Formation energy, volume per atom, density of states near the Fermi level and density of crystals that contain niobium

The table lists the formation energy, volume per atom, density of states near the Fermi level and density of 15 crystals that contain niobium. All values were calculated with PBEsol in VASP.

```
crystal	formation energy (eV/atom)	volume per atom (Å³)	DOS within 0.2 eV of the Fermi level (states/eV per atom)	density (g/cm³)
Ta2Nb3P5 (R-3m)	-0.614	15.80	0.7	8.360
TaNbAs2 (Pmm2)	-0.672	17.10	0.2	10.284
TiNb2MoN4 (P3m1)	-1.208	10.16	0.4	7.879
NbSnPbC (P3m1)	0.688	20.92	0.7	8.548
TaNb2 (cubic Laves)	0.123	18.07	0.8	11.232
Nb2CoCuSn2 (P3m1)	-0.115	16.42	0.8	9.197
NbMo5 (Cmmm)	-0.038	15.66	0.5	10.118
TaNb2C3 (Amm2)	-0.225	11.34	0.8	9.831
Ta2Nb3C5 (R-3m)	-0.656	10.99	0.4	10.587
NbN (P-62m)	-1.371	11.23	0.1	7.904
NbAl2Pt (I-4m2)	-0.540	15.44	0.8	9.193
NbW2 (P-3m1)	-0.070	16.18	0.4	15.752
Ta3NbCN3 (Cm)	-0.672	13.03	0.3	10.992
ZrNbN2 (P4/mmm)	-1.577	11.13	0.4	7.913
TiNbPb2O6 (Pmm2)	-2.275	12.67	0.2	8.534
```

Crystals with a higher formation energy mostly have a higher density of states near the Fermi level as well. NbMo5 and NbAl2Pt go against this tendency. The formation energy of NbMo5 is higher, at -0.038 eV/atom against -0.540 eV/atom. Yet its density of states near the Fermi level is lower, at 0.5 states/eV per atom against 0.8 states/eV per atom. No crystal in the table has a formation energy above that of NbSnPbC, which is 0.688 eV/atom. None has a formation energy below that of TiNbPb2O6, which is -2.275 eV/atom.